This table covers 13 crystals that contain vanadium. For each of them it gives the volume per atom, basal-plane Drude plasma energy and Poisson's ratio. The values come from PBEsol calculations run in VASP 6.6.1.

```
crystal           volume per atom (Å³)  basal-plane Drude plasma energy (eV)  Poisson's ratio
VWSi4 (P4/mmm)                   12.95                                 3.933             0.17
Ti2VC3 (I4/mmm)                   9.49                                 4.344             0.21
VWC2 (P-3m1)                      9.80                                 5.026             0.24
VAlC2 (R-3m)                      9.06                                 4.971             0.25
VMoC (P3m1)                      11.44                                 4.874             0.25
TaVN (P4/nmm)                    11.38                                 5.766             0.27
Ta2NbVC2 (P3m1)                  12.97                                 2.471             0.29
Ta3VN2 (P3m1)                    12.55                                 5.199             0.30
VWGe (I4mm)                      14.25                                 4.494             0.32
Ta2VMo3 (P4/mmm)                 15.60                                 7.955             0.36
V3Pd2 (I4/mmm)                   13.60                                 5.047             0.36
V2Pd (P4/nmm)                    13.51                                 5.157             0.38
NbV (P4/nmm)                     15.23                                 7.404             0.43
```

The Poisson's ratio and the volume per atom tend to rise together. This holds for most, though not necessarily all, entries. VAlC2 and VWSi4 go against this tendency. VAlC2 has the higher Poisson's ratio, 0.25 against 0.17. Yet its volume per atom is smaller, 9.06 Å³ against 12.95 Å³. The mean Poisson's ratio is 0.25 for the 5 crystals that contain carbon. For the rest it is 0.32. The highest Poisson's ratio in the table belongs to NbV, with 0.43. The lowest belongs to VWSi4, with 0.17.